## Density, volume per atom and band gap across a set of crystals of space group P6_3/mmc that contain sulfur

This table covers 6 crystals of space group P6_3/mmc that contain sulfur. For each crystal it gives density, volume per atom and band gap. The values come from r2SCAN calculations run in VASP 6.6.1.

```
crystal  density (g/cm³)  volume per atom (Å³)  band gap (eV)
Zr2S               5.812                  20.4            0.0
BaNbS3             4.579                  23.7            0.0
Hf2S              11.186                  19.2            0.0
NaNbS2             4.176                  17.9            0.8
ScTlS2             5.596                  23.3            1.2
AlCuS2             3.479                  18.5            1.8
```

The highest density in the table is that of Hf2S, 11.186 g/cm³. The lowest is that of AlCuS2, 3.479 g/cm³. Crystals with a larger band gap mostly have a lower density. Compare ScTlS2 with BaNbS3. The band gap is 1.2 eV for ScTlS2 and 0.0 eV for BaNbS3, so it is larger for ScTlS2. The density is 5.596 g/cm³ for ScTlS2 and 4.579 g/cm³ for BaNbS3, which is higher for ScTlS2.